Effective electron mass, mean nearest-neighbour distance, minimum direct gap and formation energy of crystals of space group P3m1

The table below lists the effective electron mass, mean nearest-neighbour distance, minimum direct gap and formation energy of 8 crystals of space group P3m1, all calculated with PBE+D3(BJ) in VASP.

```
crystal	electron mass (mₑ)	mean nearest-neighbour distance (Å)	minimum direct gap (eV)	formation energy (eV/atom)
SnPbP2	0.33	2.5643	0.765	0.11
Ag4I3Cl	0.24	2.7815	1.102	-0.39
Sn3Se5S	0.28	2.7015	0.789	-0.39
Ga7InSe8	0.10	2.4863	0.635	-0.54
Sn2I3Br	0.39	3.1260	1.694	-0.86
WMo3TeS7	0.73	2.4306	1.164	-0.87
Mo4SeS7	0.65	2.4100	1.258	-0.96
Pb2I3Br	0.40	3.1780	2.212	-0.98
```

The formation energy and the minimum direct gap broadly run against each other here. Where the formation energy is higher, the minimum direct gap is mostly smaller. The tendency does not hold for Ag4I3Cl and Ga7InSe8. The formation energy of Ag4I3Cl is higher, -0.39 eV/atom compared with -0.54 eV/atom, but its minimum direct gap, 1.102 eV, is larger than that of Ga7InSe8, 0.635 eV. The 3 crystals that contain tin have a mean formation energy of -0.38 eV/atom, the others one of -0.75 eV/atom. In the formation energy column the two ends are SnPbP2 and Pb2I3Br: SnPbP2 has the highest formation energy with 0.11 eV/atom, and Pb2I3Br the lowest formation energy with -0.98 eV/atom.